## Computed ionisation energy and electron affinity for a set of films that contain tin

The following table gives calculated values for the ionisation energy and electron affinity of 10 films that contain tin. The calculations were carried out in GPAW with PBE+D3(BJ). These calculations start from crystal structures that had been relaxed with PBEsol.

```
crystal             crystal structure                     film  ionisation energy (eV)  electron affinity (eV)
Sn2PbO3(010)                   P2_1/m                    7.9 Å                     4.4                    3.42
Mg10Zn3Sn2O15(100)                  –  13 Å, Sn at the surface                     5.2                    4.22
SnC(11-20)                   wurtzite         10.7 Å, H-capped                     4.5                    2.39
MgSnO2(010)                    P2_1/m                    3.5 Å                     4.7                    2.98
Na2CdSnS4(001)                  I-42m                   13.1 Å                     6.2                    5.44
GeSnO4(100)                   P-42_1m                    9.2 Å                     7.7                    6.21
CdSnBiSb(11-20)                   R3m                    4.7 Å                     4.5                    3.90
ZnSnBi2(11-20)                    R3m                    4.6 Å                     4.2                    3.86
SnO2(100)                      rutile                    9.5 Å                     7.8                    6.35
Mg2Sn(110)               antifluorite                    4.8 Å                     3.7                    3.21
```

In most cases, a crystal whose ionisation energy is higher also has an electron affinity that is larger. The trend does not hold for MgSnO2(010) and ZnSnBi2(11-20). Although the ionisation energy of MgSnO2(010) is higher (4.7 eV compared with 4.2 eV), its electron affinity of 2.98 eV is smaller than the 3.86 eV of ZnSnBi2(11-20). The 5 crystals that contain oxygen have a mean ionisation energy of 6.0 eV, while the others have a mean of 4.6 eV.